Boron-doped crystals that contain silicon, calculated distance to the site's neighbours and change in volume per atom

The table lists the distance to the site's neighbours and change in volume per atom of 14 boron-doped crystals that contain silicon, calculated with PBE in VASP.

| crystal | crystal structure | defect | mean distance to neighbours (Å) | change in volume (%) |
|---|---|---|---|---|
| Ta2Si | antifluorite | B-doped, cell of 24 atoms | 2.48 | −2.3 |
| Si3Ge5Sn2 | R3m | B-doped, cell of 30 atoms | 2.19 | −3.2 |
| SiGe3 | P3m1 | B-doped, cell of 32 atoms | 2.18 | −2.7 |
| Si7Ge3 | R3m | B-doped, cell of 30 atoms | 2.12 | −2.9 |
| Si11Ge | P3m1 | B-doped, cell of 48 atoms | 2.11 | −1.9 |
| SiSnC2 | P-4m2 | B-doped, cell of 32 atoms | 2.10 | 1.2 |
| Si | Ia-3 | B-doped, cell of 32 atoms | 2.07 | −3.0 |
| ZrNb3Si2C6 | P3m1 | B-doped, cell of 36 atoms | 2.05 | 1.1 |
| Si2SnC3 | Imm2 | B-doped, cell of 30 atoms | 1.95 | 1.1 |
| Zr3Si3N8 | R3 | B-doped, cell of 28 atoms | 1.73 | −1.2 |
| Si3C5 | P-43m | B-doped, cell of 32 atoms | 1.73 | −2.5 |
| SiGeN2O | Cm | B-doped, cell of 30 atoms | 1.56 | −2.9 |
| Cr2SiO4 | Fddd | B-doped, cell of 28 atoms | 1.51 | −5.6 |
| SiO2 | P4_12_12 | B-doped, cell of 24 atoms | 1.46 | −5.9 |

Knowing the distance to the site's neighbours says little here about the change in volume per atom. The change in volume per atom is largest for B-doped SiSnC2 and smallest for B-doped SiO2, at 1.2 % and −5.9 %.